**Computed maximum gap near the Fermi level and maximum atomic spin moment across oxygen vacancies in crystals that contain oxygen**

Each of the 7 oxygen vacancies in crystals that contain oxygen in the table was calculated with LDA in VASP, and the columns give the resulting maximum gap near the Fermi level and maximum atomic spin moment.

| crystal | crystal structure | defect | max. gap near the Fermi level (eV) | max. spin moment of an atom (μB) |
|---|---|---|---|---|
| Mg4CdCuO6 | P2/m | O vacancy (site 4 of 4), cell of 23 atoms | 0.242 | 0.001 |
| BaSrTiSnO6 | Pmm2 | O vacancy (next to 1 Ti), cell of 29 atoms | 2.646 | 0.414 |
| HfMnO3 | R3c | O vacancy, cell of 39 atoms | 0.486 | 4.181 |
| ZrTiPb2O6 | P4mm | O vacancy (next to 1 Ti), cell of 29 atoms | 1.774 | 0.028 |
| CrClO | – | O vacancy, sheet, cell of 23 atoms | 0.362 | 2.802 |
| Sr3Ca2O5 | C2/m | O vacancy (next to 1 Ca and 5 Sr), cell of 29 atoms | 2.828 | 0.002 |
| FeH2SO5 | C2/c | O vacancy (3-fold site), cell of 35 atoms | 0.786 | 3.604 |

Across the table, knowing the maximum gap near the Fermi level of a crystal says little about its maximum atomic spin moment. Of all entries, the O vacancy in HfMnO3 has the largest maximum atomic spin moment, 4.181 μB, and the O vacancy in Mg4CdCuO6 the smallest, 0.001 μB.